For 8 crystals that contain lanthanum, the table gives the formation energy and density of states near the Fermi level as calculated with PBE in CP2K.

```json
[
  {"crystal": "LaTiAl2O6", "structure": "P3m1", "formation energy (eV/atom)": -2.5232, "DOS within 0.2 eV of the Fermi level (states/eV per atom)": 0.19},
  {"crystal": "LaIr3Si2", "structure": "P6/mmm", "formation energy (eV/atom)": -0.8517, "DOS within 0.2 eV of the Fermi level (states/eV per atom)": 0.32},
  {"crystal": "LaPd2Sb2", "structure": "P4/nmm", "formation energy (eV/atom)": -0.8177, "DOS within 0.2 eV of the Fermi level (states/eV per atom)": 0.37},
  {"crystal": "LaSi2", "structure": "I4_1/amd", "formation energy (eV/atom)": -0.6267, "DOS within 0.2 eV of the Fermi level (states/eV per atom)": 0.45},
  {"crystal": "LaPt5", "structure": "P6/mmm", "formation energy (eV/atom)": -0.7244, "DOS within 0.2 eV of the Fermi level (states/eV per atom)": 0.75},
  {"crystal": "LaNi2Ge2", "structure": "I4/mmm", "formation energy (eV/atom)": -0.6447, "DOS within 0.2 eV of the Fermi level (states/eV per atom)": 0.80},
  {"crystal": "LaMg2", "structure": "cubic Laves", "formation energy (eV/atom)": -0.1522, "DOS within 0.2 eV of the Fermi level (states/eV per atom)": 0.91},
  {"crystal": "LaMnFe", "structure": "Imma", "formation energy (eV/atom)": 0.2162, "DOS within 0.2 eV of the Fermi level (states/eV per atom)": 1.00}
]
```

Of all entries, LaMnFe has the highest formation energy and LaTiAl2O6 the lowest formation energy, with 0.2162 eV/atom and -2.5232 eV/atom. As a tendency, a higher density of states near the Fermi level is found together with a higher formation energy. LaSi2 runs against this tendency: its formation energy is higher than that of LaPt5 (-0.6267 eV/atom vs. -0.7244 eV/atom), but its density of states near the Fermi level is lower (0.45 states/eV per atom vs. 0.75 states/eV per atom).